# Results for crystals of space group Cc: Poisson's ratio, shear modulus and bulk modulus

The table below lists the Poisson's ratio, shear modulus and bulk modulus of 12 crystals of space group Cc, as calculated with PET-OMAD-S in UPET 0.3.1.

| crystal | Poisson's ratio | shear modulus (GPa) | bulk modulus (GPa) |
|---|---|---|---|
| GaInS3 | 0.2257 | 17.05 | 25.4 |
| Zn4Te3S | 0.3000 | 24.56 | 53.2 |
| ZnBeCdTe3 | 0.3013 | 21.79 | 47.6 |
| TiAl2WSn2 | 0.2840 | 45.50 | 90.2 |
| Sr2Hf2Pb2As | 0.2933 | 22.56 | 47.0 |
| ZnWSe4 | 0.2904 | 15.29 | 31.4 |
| AlInS3 | 0.2313 | 17.06 | 26.1 |
| CdAg2SnTe3S | 0.3600 | 13.22 | 42.8 |
| SiGeSnN4 | 0.3240 | 72.24 | 181.2 |
| Zn2P3C2N | 0.3082 | 13.37 | 30.4 |
| Al2S3 | 0.1894 | 26.73 | 34.1 |
| SiS2 | 0.2212 | 17.52 | 25.6 |

A tendency is apparent: where the bulk modulus is higher, the shear modulus is usually higher as well. The tendency is not followed by CdAg2SnTe3S and SiS2. Here CdAg2SnTe3S has the higher bulk modulus, 42.8 GPa compared with 25.6 GPa, while its shear modulus of 13.22 GPa is lower than the value of 17.52 GPa for SiS2.

The results for ZnBeCdTe3 and Al2S3 do not follow the tendency either. ZnBeCdTe3 shows the higher bulk modulus of the two (47.6 GPa compared with 34.1 GPa), whereas its shear modulus, at 21.79 GPa, is lower than the value of 26.73 GPa obtained for Al2S3. The bulk modulus ranges from 25.4 GPa for GaInS3 to 181.2 GPa for SiGeSnN4. A mean bulk modulus of 104.7 GPa is obtained for the 3 crystals that contain tin, against 35.6 GPa for all others.

These results do not indicate whether each crystal can actually be made, and some of the crystals exist only on paper.